Overview of change in volume per atom, distance to the site's neighbours and substitution energy in cadmium-doped crystals

Below are the change in volume per atom, distance to the site's neighbours and substitution energy of 17 cadmium-doped crystals. All values come from r2SCAN calculations run in the unnamed plane-wave code.

```
crystal     crystal structure                      defect  change in volume (%)  mean distance to neighbours (Å)  substitution energy (eV)
InS                      Pnnm  Cd-doped, cell of 32 atoms                  −2.6                            2.647                      1.28
In3AgP2Se2              P-4m2  Cd-doped, cell of 32 atoms                  −0.4                            2.556                      0.86
GaCuHg2Se4              I-42m  Cd-doped, cell of 32 atoms                  −0.1                            2.647                     −0.98
Mg6AlSn                 P-6m2  Cd-doped, cell of 24 atoms                   0.0                            3.113                      0.11
Ag6Au7                   R-3m  Cd-doped, cell of 52 atoms                   0.3                            3.243                     −0.34
Al7Si                  P4/mmm  Cd-doped, cell of 64 atoms                   0.9                            2.869                      0.12
AuSn                NiAs type  Cd-doped, cell of 32 atoms                   0.9                            2.931                      0.50
ZnAg2I4                Pmn2_1  Cd-doped, cell of 28 atoms                   1.2                            2.813                     −0.04
AlGa2SbAs2               P3m1  Cd-doped, cell of 24 atoms                   1.3                            2.640                      0.93
ZrO2                   P2_1/c  Cd-doped, cell of 24 atoms                   1.5                            2.282                     11.43
ZnCu2SiSe4             Pmn2_1  Cd-doped, cell of 32 atoms                   1.5                            2.641                      0.17
Ga2S3                      Cc  Cd-doped, cell of 30 atoms                   1.5                            2.509                      1.44
AlCo                CsCl type  Cd-doped, cell of 32 atoms                   1.9                            2.532                      2.70
Ta2O5                    C2/c  Cd-doped, cell of 28 atoms                   2.2                            2.185                     12.58
SrTiO3                 I4/mcm  Cd-doped, cell of 40 atoms                   2.8                            2.130                     10.76
Si3N4                  P6_3/m  Cd-doped, cell of 42 atoms                   3.6                            2.076                      8.64
ZnH4SeN2                 P2_1  Cd-doped, cell of 32 atoms                   3.8                            2.327                      0.39
```

The distance to the site's neighbours ranges from 2.076 Å for Cd-doped Si3N4 to 3.243 Å for Cd-doped Ag6Au7. The substitution energy mostly decreases as the distance to the site's neighbours increases, with some exceptions.

The tendency does not hold for Cd-doped InS and Cd-doped ZnH4SeN2. Although Cd-doped InS has a larger distance to the site's neighbours (2.647 Å against 2.327 Å), its substitution energy is higher (1.28 eV against 0.39 eV). Likewise, Cd-doped AuSn has a larger distance to the site's neighbours than Cd-doped GaCuHg2Se4 (2.931 Å and 2.647 Å), while its substitution energy of 0.50 eV is higher than the −0.98 eV found for Cd-doped GaCuHg2Se4. Only neutral defects are considered, and atoms are exchanged with the pure elements in the energies given.